For 9 crystals with the rock-salt structure, band gap and lattice parameter a were calculated with LDA in the unnamed code and are tabulated below.

| crystal | band gap (eV) | a (Å) |
|---|---|---|
| KI | 3.9 | 6.82 |
| MgS | 2.6 | 5.13 |
| BaO | 1.7 | 5.43 |
| GeSe | 0.3 | 5.52 |
| MnS | 0.0 | 4.80 |
| TaN | 0.0 | 4.35 |
| FeO | 0.0 | 4.18 |
| YN | 0.0 | 4.82 |
| HgS | 0.0 | 5.40 |

KI shows the largest lattice parameter a here (6.82 Å), while FeO shows the smallest (4.18 Å). Broadly, a crystal with a larger lattice parameter a also has a larger band gap. An exception: GeSe has the larger lattice parameter a (5.52 Å against 5.13 Å for MgS) but a smaller band gap (0.3 eV against 2.6 eV).

As is usual for LDA, the band gaps here are likely smaller than measured values.